The table lists the lattice parameter b, volume per atom and formation energy of 6 crystals of space group Cmcm that contain tellurium, calculated with PBE+U in VASP 6.6.1. Of the listed quantities, the mean atomic mass is the one that does not depend on the calculations, since the formula determines it.

```
crystal       b (Å)  volume per atom (Å³)  mean atomic mass (u)  formation energy (eV/atom)
RbGd2Ag3Te5  16.280                 31.72                 123.8                       -1.07
BaGdCuTe3    14.974                 32.18                 123.5                       -1.46
CsGd2Ag3Te5  16.467                 32.44                 128.1                       -1.08
BaGdAgTe3    15.167                 33.34                 130.9                       -1.48
RbGd2Au3Te5  17.528                 34.14                 148.1                       -1.06
CsGdCdTe3    17.364                 39.73                 130.9                       -1.30
```

Crystals with a higher mean atomic mass tend to have a larger lattice parameter b as well, though not without exception. Compare BaGdAgTe3 with CsGd2Ag3Te5: the mean atomic mass is higher for BaGdAgTe3 (130.9 u) than for CsGd2Ag3Te5 (128.1 u), while the lattice parameter b of BaGdAgTe3 (15.167 Å) is smaller than that of CsGd2Ag3Te5 (16.467 Å). This is an exception to the tendency. The largest lattice parameter b belongs to RbGd2Au3Te5, at 17.528 Å. The smallest lattice parameter b belongs to BaGdCuTe3, at 14.974 Å.

Some of these crystals exist only on paper, and calculations like these do not show which of them can be made.